Calculated longitudinal speed of sound and elastic constant C13 for crystals of three elements

We have now calculated the longitudinal speed of sound and elastic constant C13 for 11 crystals of three elements, using PET-MAD-S 1.6 in UPET, and the results are collected in the table. The mean atomic mass in the table follows from the formula alone, so no calculation was needed for it.

| crystal | longitudinal speed of sound (km/s) | C13 (GPa) | mean atomic mass (u) |
|---|---|---|---|
| Mg3BN3 (P4/mmm) | 8.27 | 42.03 | 18.0 |
| Mg4Sb2O9 (P-3c1) | 7.46 | 78.69 | 32.3 |
| Ti2AlCu (I4/mmm) | 6.08 | 109.54 | 46.6 |
| Ta4MoC5 (R-3m) | 5.81 | 202.03 | 88.0 |
| Sr3SeS2 (P-3m1) | 4.89 | 32.98 | 67.7 |
| In3P2N (P3m1) | 4.87 | 47.74 | 70.1 |
| CaCd2Sb2 (P-3m1) | 3.47 | 23.39 | 101.7 |
| InCuSn (I4/mmm) | 3.33 | 42.59 | 99.0 |
| K2AgBr3 (P-3m1) | 2.92 | 17.78 | 71.0 |
| LaSnPb2 (P4/mmm) | 2.53 | 28.48 | 168.0 |
| KTlBr2 (P-3m1) | 2.39 | 12.70 | 100.8 |

Where the elastic constant C13 is higher, the longitudinal speed of sound is usually higher too. The trend does not hold for Ta4MoC5 compared with Mg3BN3. With 202.03 GPa against 42.03 GPa, Ta4MoC5 has the higher elastic constant C13, but its longitudinal speed of sound of 5.81 km/s is lower than that of Mg3BN3, which is 8.27 km/s. Mg3BN3 and InCuSn have almost the same elastic constant C13 (42.03 GPa and 42.59 GPa), but their longitudinal speed of sound differs clearly, 8.27 km/s against 3.33 km/s. None of the other crystals reaches the elastic constant C13 of Ta4MoC5, which is 202.03 GPa, and none goes below that of KTlBr2, which is 12.70 GPa.